With PBE in the unnamed code, the maximum shift of a host atom, outward shift of the neighbours and defect formation energy were calculated for 12 point defects in crystals that contain cobalt, and the table collects the results.

```
crystal      crystal structure                                                      defect  max. shift of a host atom (Å)  mean outward shift of neighbours (Å)  defect formation energy (eV)
CoCuSi4                   R-3m                                Cu vacancy, cell of 23 atoms                           0.27                                  -0.1                          0.67
YGa5Co                  P4/mmm          Co-on-Ga antisite (12-fold site), cell of 28 atoms                           0.16                                  -0.1                          0.76
Y2Ga8Co                 P4/mmm                  Ga vacancy (site 3 of 3), cell of 32 atoms                           0.08                                   0.0                          1.07
Al8CoCuRu2              P4/mmm        Ru vacancy (next to 8 Al and 2 Co), cell of 23 atoms                           0.07                                  -0.1                          2.47
Al2CoRu                Heusler                                Ru vacancy, cell of 31 atoms                           0.04                                   0.0                          1.60
MnFe2Co6Si3             I4/mmm           Fe-on-Si antisite (site 1 of 2), cell of 24 atoms                           0.04                                   0.0                          1.44
Fe4CoNi3                  Cmmm  Ni vacancy (next to 2 Co, 8 Fe and 2 Ni), cell of 31 atoms                           0.04                                   0.0                          2.03
Co2NiS4                 spinel                         Co-on-Ni antisite, cell of 28 atoms                           0.04                                   0.0                          0.20
CoNiSi2                   P2_1                         Ni-on-Co antisite, cell of 32 atoms                           0.04                                   0.0                          0.37
FeCo2MoP2                P-62m                         Co-on-Fe antisite, cell of 36 atoms                           0.02                                   0.0                          0.10
VCoSi             half-Heusler                          Si-on-V antisite, cell of 24 atoms                           0.01                                   0.0                          0.98
FeCoSi4                   R-3m                         Fe-on-Co antisite, cell of 24 atoms                           0.00                                   0.0                          0.67
```

Crystals with a larger maximum shift of a host atom tend to have a smaller outward shift of the neighbours. A counterexample is the Ga vacancy in Y2Ga8Co, whose maximum shift of a host atom of 0.08 Å is larger than the 0.07 Å of the Ru vacancy in Al8CoCuRu2, while its outward shift of the neighbours, 0.0 Å, is larger than the -0.1 Å found for the Ru vacancy in Al8CoCuRu2. At the extremes of maximum shift of a host atom stand the Cu vacancy in CoCuSi4 with 0.27 Å and the Fe-on-Co antisite in FeCoSi4 with 0.00 Å.